## Densities of states near the Fermi level of crystals that contain selenium

For 10 crystals that contain selenium, densities of states near the Fermi level were calculated with rVV10 using Quantum ESPRESSO 7.5. The results are listed below. Before the calculations, each structure was relaxed with PBE+D3(BJ). Mean atomic mass is taken from the formula and is not an output of the calculations.

```
crystal    structure  mean atomic mass (u)  DOS within 0.2 eV of the Fermi level (states/eV per atom)
LiTi3Se6       P-3m1                  62.4                                                      0.428
TiSnSe2S2       P3m1                  64.8                                                      0.527
NbSnSe2S2       P3m1                  72.3                                                      0.532
GaSe       rock salt                  74.3                                                      0.408
Nb2Se3S         P3m1                  75.8                                                      0.931
NbSe2       P6_3/mmc                  83.6                                                      0.871
GaIn2Se4        P3m1                  87.9                                                      0.443
ReSeS          P-6m2                  99.1                                                      0.815
TaBiSe2S2         Cm                 102.0                                                      0.265
SnTeSe          P3m1                 108.4                                                      0.470
```

Nb2Se3S has the highest density of states near the Fermi level, 0.931 states/eV per atom, and TaBiSe2S2 the lowest, 0.265 states/eV per atom. In this table, density of states near the Fermi level and mean atomic mass show no clear relation. Mean density of states near the Fermi level is 0.778 states/eV per atom for the 3 crystals that contain niobium and 0.479 states/eV per atom for the rest.